For 12 crystals of space group P3m1, formation energy and mean nearest-neighbour distance were calculated with r2SCAN using VASP 6.6.1. The results are listed below.

<table>
<tr><th>crystal</th><th>formation energy (eV/atom)</th><th>mean nearest-neighbour distance (Å)</th></tr>
<tr><td>GeSnC4</td><td>1.20</td><td>1.82</td></tr>
<tr><td>Al2B6AsP7</td><td>-0.26</td><td>2.03</td></tr>
<tr><td>Ga5InAs2N4</td><td>-0.26</td><td>2.05</td></tr>
<tr><td>Zn2SeO</td><td>-1.02</td><td>2.13</td></tr>
<tr><td>Zr3Hf3Al6C10</td><td>-0.78</td><td>2.13</td></tr>
<tr><td>GaInSbN</td><td>0.03</td><td>2.19</td></tr>
<tr><td>Zn3HgS4</td><td>-0.76</td><td>2.35</td></tr>
<tr><td>LiScS2</td><td>-2.01</td><td>2.45</td></tr>
<tr><td>Ti3SiGe4</td><td>0.37</td><td>2.47</td></tr>
<tr><td>Ge5Sn2Pb</td><td>0.17</td><td>2.59</td></tr>
<tr><td>Ni2Cu3Ag4Sn3</td><td>0.15</td><td>2.65</td></tr>
<tr><td>CuAgAu4Sn6</td><td>-0.08</td><td>2.76</td></tr>
</table>

Of all entries, GeSnC4 shows the highest formation energy and LiScS2 the lowest: 1.20 eV/atom against -2.01 eV/atom. No clear link between formation energy and mean nearest-neighbour distance appears in these data. Mean formation energy is 0.58 eV/atom for the 3 crystals that contain germanium and -0.55 eV/atom for the rest.